The defect formation energy and maximum gap near the Fermi level of copper interstitials

I ran PBEsol calculations in SIESTA 5.4.2 for 6 copper interstitials, and the table below gives the defect formation energy and maximum gap near the Fermi level that came out of them.

| crystal | crystal structure | defect | defect formation energy (eV) | max. gap near the Fermi level (eV) |
|---|---|---|---|---|
| Pb3TeSeS | P3m1 | Cu interstitial, cell of 25 atoms | 1.33 | 0.387 |
| Na3BrCl2 | P-6m2 | Cu interstitial, cell of 25 atoms | 3.83 | 2.316 |
| KH | rock salt | Cu interstitial, cell of 33 atoms | 2.08 | 2.110 |
| HfC | zinc blende | Cu interstitial, cell of 33 atoms | -0.68 | 0.290 |
| Li2ZrF6 | P-31m | Cu interstitial, cell of 28 atoms | 5.07 | 1.960 |
| Pb5Te2Se3 | R-3m | Cu interstitial, cell of 31 atoms | 1.48 | 0.464 |

The maximum gap near the Fermi level follows the defect formation energy fairly well, in the sense that crystals whose defect formation energy is higher mostly have a larger maximum gap near the Fermi level too. The Cu interstitial in Li2ZrF6 and the Cu interstitial in Na3BrCl2 go against the trend. With a defect formation energy of 5.07 eV, the Cu interstitial in Li2ZrF6 lies above the Cu interstitial in Na3BrCl2 at 3.83 eV, while its maximum gap near the Fermi level is smaller, at 1.960 eV against 2.316 eV. The largest maximum gap near the Fermi level belongs to the Cu interstitial in Na3BrCl2 and the smallest maximum gap near the Fermi level belongs to the Cu interstitial in HfC, with values of 2.316 eV and 0.290 eV. The defect energies are for neutral defects, with atoms exchanged with the pure elements.